Crystals that contain indium: calculated band gaps

Using ABINIT with PBE, the band gaps were calculated for 9 crystals that contain indium, and the table below presents them side by side. Before these calculations, the crystal structures had been relaxed with a different method, namely LDA. The mean atomic mass requires no calculation of the crystal at all, since it follows from the formula. Band gaps calculated with PBE are usually smaller than the measured ones.

| crystal | structure | mean atomic mass (u) | band gap (eV) |
|---|---|---|---|
| YInN2 | P3m1 | 57.9 | 0.6 |
| ScInO3 | P6_3/mmc | 41.6 | 2.6 |
| In3Rh | P4_2/mnm | 111.8 | 0.0 |
| ScInN2 | P3m1 | 46.9 | 1.6 |
| In3AsP2 | P6_3mc | 80.2 | 0.4 |
| ZnAlInO4 | R3m | 38.7 | 2.1 |
| Ga5InSbN5 | P3m1 | 54.6 | 0.0 |
| InGaZnO4 | R3m | 44.8 | 1.4 |
| Al2GaInO6 | Cm | 33.5 | 2.8 |

A general trend links the two properties, in that a higher mean atomic mass usually comes with a smaller band gap. A counterexample is provided by In3AsP2, whose mean atomic mass of 80.2 u is higher than the 54.6 u of Ga5InSbN5, while its band gap (0.4 eV) is nevertheless larger than the 0.0 eV of Ga5InSbN5.